### Computed distance to the site's neighbours, maximum gap near the Fermi level and maximum atomic spin moment for point defects in crystals that contain oxygen

Here are the distance to the site's neighbours, maximum gap near the Fermi level and maximum atomic spin moment of 10 point defects in crystals that contain oxygen. None of these values is taken from experiment: each comes from my own r2SCAN+rVV10 calculation in the unnamed code.

| crystal | crystal structure | defect | mean distance to neighbours (Å) | max. gap near the Fermi level (eV) | max. spin moment of an atom (μB) |
|---|---|---|---|---|---|
| CuSiO3 | Pmma | Fe-doped, cell of 30 atoms | 1.8632 | 0.729 | 3.8 |
| LiO | P6_3/mmc | Co-doped, cell of 72 atoms | 2.0771 | 0.794 | 1.9 |
| Ta2O5 | Pmmn | 25% Al | 1.9018 | 1.569 | 1.0 |
| V2O5 | Pmmn | As-doped, cell of 28 atoms | 1.7218 | 1.401 | 1.0 |
| MoO3 | Pnma | 25% V | 1.7860 | 1.222 | 0.6 |
| Ti3PbO7 | P2_1/m | Ag-doped, cell of 44 atoms | 2.2827 | 1.751 | 0.4 |
| TiZnO3 | R3c | As-doped, cell of 40 atoms | 2.3962 | 0.849 | 0.3 |
| Mg2SiO4 | P-3m1 | B-doped, cell of 42 atoms | 1.4943 | 5.110 | 0.3 |
| ScVO4 | I4_1/a | Pb-doped, cell of 24 atoms | 2.0522 | 2.390 | 0.2 |
| Y2O3 | Ia-3 | Pb-doped, cell of 40 atoms | 2.3642 | 2.850 | 0.2 |

Crystals with a larger maximum gap near the Fermi level mostly have a smaller maximum atomic spin moment. One counterexample is Ta2O5 with 25% Al compared with As-doped TiZnO3. Its maximum gap near the Fermi level is larger (1.569 eV versus 0.849 eV), while its maximum atomic spin moment is larger (1.0 μB versus 0.3 μB). A further exception is B-doped Mg2SiO4 against Pb-doped ScVO4: B-doped Mg2SiO4 has the larger maximum gap near the Fermi level (5.110 eV versus 2.390 eV), but its maximum atomic spin moment is larger, at 0.3 μB compared with 0.2 μB.